The following table contains the minimum direct gap and density of 9 crystals of space group P4/mmm. All values are calculated, using LDA in SIESTA 5.4.2.

```
crystal     minimum direct gap (eV)  density (g/cm³)
BaCaHf2O6                      3.78            7.750
BaHf2PbO6                      3.60            9.616
BaZr2PbO6                      3.43            7.298
MgZnO2                         3.17            5.461
Sr2HfSnO6                      2.93            7.074
SrCaSn2O6                      2.26            5.879
BaTi2PbO6                      1.89            7.418
Sr3Ti2PbO9                     1.52            6.224
BaSrH4                         0.57            3.567
```

The minimum direct gap ranges from 0.57 eV for BaSrH4 to 3.78 eV for BaCaHf2O6. A higher density generally goes together with a larger minimum direct gap in this table. Comparing BaTi2PbO6 with MgZnO2 gives a counterexample. The density is higher for BaTi2PbO6 (7.418 g/cm³ against 5.461 g/cm³), while the minimum direct gap is smaller (1.89 eV against 3.17 eV). The densities obtained with LDA are likely to be slightly high, since this method usually underestimates volumes a little.